Crystals that contain tantalum: effective hole mass, band gap and mean nearest-neighbour distance

The table holds 7 crystals that contain tantalum with their effective hole mass, band gap and mean nearest-neighbour distance, all calculated with PBE using VASP.

| crystal | structure | hole mass (mₑ) | band gap (eV) | mean nearest-neighbour distance (Å) |
|---|---|---|---|---|
| Na2TaNbO6 | C2/c | 2.463 | 3.86 | 2.0516 |
| Li4Ta3NbGe4O20 | Pm | 2.634 | 3.57 | 1.8203 |
| YTaO4 | P2_1 | 1.880 | 3.15 | 2.0459 |
| ScTa2AlO8 | Imm2 | 2.179 | 2.73 | 1.9673 |
| Ta2AgHO6 | R3 | 3.010 | 2.34 | 1.8497 |
| TaAgN2 | R-3m | 0.334 | 0.82 | 2.1066 |
| NaLiTaNbSe6 | R3 | 0.626 | 0.59 | 2.5202 |

As a rough rule, a larger mean nearest-neighbour distance comes with a smaller effective hole mass in these crystals. One exception is Na2TaNbO6: its mean nearest-neighbour distance is larger than that of YTaO4 (2.0516 Å against 2.0459 Å), yet its effective hole mass is larger (2.463 mₑ against 1.880 mₑ). I get the smallest effective hole mass for TaAgN2 (0.334 mₑ) and the largest effective hole mass for Ta2AgHO6 (3.010 mₑ).